Crystals that contain zirconium: effective electron mass and minimum direct gap

For 9 crystals that contain zirconium, the effective electron mass and minimum direct gap were calculated with PBEsol using Quantum ESPRESSO 7.5, and the results are collected in the following table. All structures had first been relaxed using PBE, and these calculations start from the relaxed geometries. While the other quantities were calculated, the mean atomic mass is obtained simply from the formula.

\begin{tabular}{lrrrr}
\hline
crystal & structure & electron mass (mₑ) & mean atomic mass (u) & minimum direct gap (eV) \\
\hline
Zr2SiGeO8 & I-4 & 1.53 & 34.3 & 4.1 \\
SrZrAl2O6 & Imm2 & 1.21 & 32.9 & 3.5 \\
ZrO2 & P4\_2/nmc & 0.79 & 41.1 & 4.1 \\
Sr2ZrHfO6 & Amm2 & 0.59 & 54.1 & 3.8 \\
Y2ZrO5 & Cmcm & 0.53 & 43.6 & 4.4 \\
SrCaZr2O6 & P4/mmm & 0.50 & 40.6 & 3.6 \\
ZrSi5N8 & R-3m & 0.48 & 24.6 & 1.5 \\
Zr3Si3N8 & P-6 & 0.46 & 33.6 & 2.1 \\
Zr3HfS8 & P-42m & 0.43 & 59.1 & 0.9 \\
\hline
\end{tabular}

Among the crystals in the table, Y2ZrO5 has the largest minimum direct gap, at 4.4 eV, and Zr3HfS8 the smallest, at 0.9 eV. In general, the minimum direct gap is larger where the effective electron mass is larger, with some exceptions. A case that does not fit is that of SrZrAl2O6 and Y2ZrO5. The effective electron mass is 1.21 mₑ for SrZrAl2O6 and 0.53 mₑ for Y2ZrO5, and the minimum direct gap is 3.5 eV and 4.4 eV, so the crystal with the larger effective electron mass here has the smaller minimum direct gap. If the table is divided into the 6 crystals that contain oxygen and the others, the mean minimum direct gap of the two groups is 3.9 eV and 1.5 eV respectively.